## Band gaps for crystals of space group P-3m1 that contain oxygen

This table holds band gaps of 8 crystals of space group P-3m1 that contain oxygen. None of it is measured. I calculated everything with r2SCAN in VASP. I relaxed all crystal structures with PBEsol before these calculations. Unlike the other columns, the mean atomic mass needs no calculation. The formula gives it. Not all of these crystals are known to be makeable. Some are only hypothetical, and calculations like these do not settle the question.

```
crystal     band gap (eV)  mean atomic mass (u)
ScGa2InO6             2.7                    40
BaSr2Nb3O9            0.0                    49
Mg4ZnCdO6             2.8                    31
Ce2HfO6               2.0                    62
HfZnCu2O4             0.0                    54
Cs2SiPbO4             0.0                    71
Sr3ZrTi2O9            2.7                    40
YScAl2O6              4.7                    28
```

A higher mean atomic mass tends to go with a smaller band gap, though not in every case. One exception: Ce2HfO6 has a higher mean atomic mass than BaSr2Nb3O9, 62 u against 49 u, but its band gap is larger, 2.0 eV against 0.0 eV.